The volume per atom and band gap reported here for 15 crystals that contain yttrium are calculated values. They were obtained with VASP, using BEEF-vdW. The mean atomic mass depends only on the chemical formula and is therefore not a result of the calculations.

| crystal | volume per atom (Å³) | band gap (eV) | mean atomic mass (u) |
|---|---|---|---|
| Y3AlO (Pm-3m) | 21.25 | 0.0 | 62 |
| Y2Sc2O (P4/mmm) | 21.89 | 0.0 | 57 |
| YAl (CsCl type) | 23.27 | 0.0 | 58 |
| Y3ScO (Pm-3m) | 23.24 | 0.0 | 66 |
| YAu2 (I4/mmm) | 21.75 | 0.0 | 161 |
| YN (rock salt) | 14.82 | 0.3 | 51 |
| Y2Si2S7 (C2/m) | 24.83 | 1.5 | 42 |
| BaYSe2F (P4/mmm) | 27.97 | 1.7 | 81 |
| Y2CuAgO4 (P-6m2) | 16.49 | 2.0 | 52 |
| YAgO2 (P6_3/mmc) | 17.11 | 2.5 | 57 |
| YCuO2 (P6_3/mmc) | 15.87 | 2.7 | 46 |
| YGaO3 (cubic perovskite) | 11.35 | 2.8 | 41 |
| Y2O3 (P-3m1) | 13.91 | 4.2 | 45 |
| LaYSi2O7 (C2) | 14.13 | 4.5 | 36 |
| Y2Si2O7 (C2/m) | 13.39 | 5.0 | 31 |

The volumes per atom and band gaps in the table are broadly anticorrelated: crystals with a larger volume per atom mostly show a smaller band gap. One deviation from the trend is found when BaYSe2F is compared with Y3AlO: with a larger volume per atom (27.97 Å³ against 21.25 Å³), BaYSe2F nevertheless has a band gap that is larger (1.7 eV against 0.0 eV). With 27.97 Å³, BaYSe2F has the largest volume per atom of all crystals in the table, whereas the volume per atom of YGaO3 is smallest, at 11.35 Å³. The mean volume per atom amounts to 16.86 Å³ for the 10 crystals that contain oxygen and to 22.53 Å³ for all other crystals in the table.

The calculations do not establish that each of these crystals can be made, and several are known only as hypothetical structures.